This table gives calculated values of longitudinal speed of sound, Young's modulus and elastic constant C44 for 16 crystals that contain indium. The calculations were done with PET-MAD-S 1.6 in UPET.

```
crystal        structure  longitudinal speed of sound (km/s)  Young's modulus (GPa)  C44 (GPa)
In6SbAs3N2          P3m1                                4.05                  66.01       22.9
In4Se3S3             R32                                4.29                  59.03       16.6
GaIn2As2N          I-4m2                                4.64                  96.08       47.2
InBSb2              P3m1                                3.89                  71.49       27.3
AlInSe3              R32                                4.50                  73.36       22.5
Al3In2As2P3          R3m                                5.46                  92.56       31.9
InCuSeS              P-4                                4.20                  59.49       33.6
InPd7              Fm-3m                                4.28                 116.28       62.8
InB3N4              P3m1                                9.08                 355.21      120.8
LiIn2BiSe2         I-4m2                                3.17                  42.27       22.4
InCuSe2             P3m1                                3.74                  49.80       11.3
ScInN2            P4/nmm                                7.37                 302.55      138.2
InCu2Pd2SnBi2       P3m1                                3.45                  67.27       38.7
AlGaIn2Sb2As2      P-4m2                                4.13                  70.04       35.3
SrIn2             P6/mmm                                3.51                  62.23       25.4
In2SbP               R3m                                3.95                  60.74       21.1
```

Broadly speaking, where the Young's modulus is higher, the longitudinal speed of sound is higher as well. Compare InBSb2 with In4Se3S3. Although InBSb2 has the higher Young's modulus of the two (71.49 GPa and 59.03 GPa), its longitudinal speed of sound of 3.89 km/s is lower than the 4.29 km/s of In4Se3S3.